# Calculated mean nearest-neighbour distance, work function and surface energy for films with (010) faces

The table lists mean nearest-neighbour distance, work function and surface energy for 9 films with (010) faces, all calculated at the PBE level with GPAW.

```
crystal,crystal structure,film,mean nearest-neighbour distance (Å),work function (eV),surface energy (J/m²)
TiTaGe2(010),Amm2,4.5 Å,2.616,3.551,1.57
Ta5WC6(010),Cmmm,20.1 Å,2.184,3.785,1.47
InCd(010),Cmmm,11.8 Å,3.227,3.995,0.39
Pd2SiGe(010),Pmc2_1,18.8 Å,2.472,4.301,1.43
W3Si4Ge2(010),Fmm2,6.9 Å,2.551,4.339,1.85
HfTiSi4(010),Amm2,7.2 Å,2.500,4.526,1.90
NiPdGe2(010),Pmn2_1,11.3 Å,2.441,4.560,1.37
VWO4(010),Cmmm,3.4 Å,1.944,4.856,0.78
Hf3WO8(010),Cmmm,3.5 Å,2.003,4.973,1.13
```

A larger work function tends to come with a smaller mean nearest-neighbour distance in this set. Compare W3Si4Ge2(010) with Ta5WC6(010). The work function of W3Si4Ge2(010) is 4.339 eV, that of Ta5WC6(010) 3.785 eV, and yet the mean nearest-neighbour distance of W3Si4Ge2(010) (2.551 Å) is larger than that of Ta5WC6(010) (2.184 Å). The mean nearest-neighbour distance ranges from 1.944 Å for VWO4(010) to 3.227 Å for InCd(010).